Calculations with PBEsol in VASP provided the band gap and mean nearest-neighbour distance of 7 crystals of space group C2, which are presented in the following table.

| crystal | band gap (eV) | mean nearest-neighbour distance (Å) |
|---|---|---|
| Zn2SnPbSb2As2 | 0.000 | 2.56 |
| AlGaInSb2As | 0.194 | 2.57 |
| V2AgBiO7 | 1.691 | 1.81 |
| Ti2SnO6 | 3.615 | 1.82 |
| Zr4Si7Ge | 0.000 | 2.64 |
| HfSi2Ge3N8 | 1.790 | 1.78 |
| TaAlAs | 0.000 | 2.62 |

The mean band gap is 0.065 eV for the 3 entries that contain arsenic and 1.774 eV for all other entries. An inverse relation between band gap and mean nearest-neighbour distance is apparent. Crystals whose band gap is larger generally have a smaller mean nearest-neighbour distance, though not in every case. An exception is AlGaInSb2As. Its band gap (0.194 eV) is larger than that of Zn2SnPbSb2As2 (0.000 eV), yet its mean nearest-neighbour distance, 2.57 Å, is larger than the 2.56 Å of Zn2SnPbSb2As2.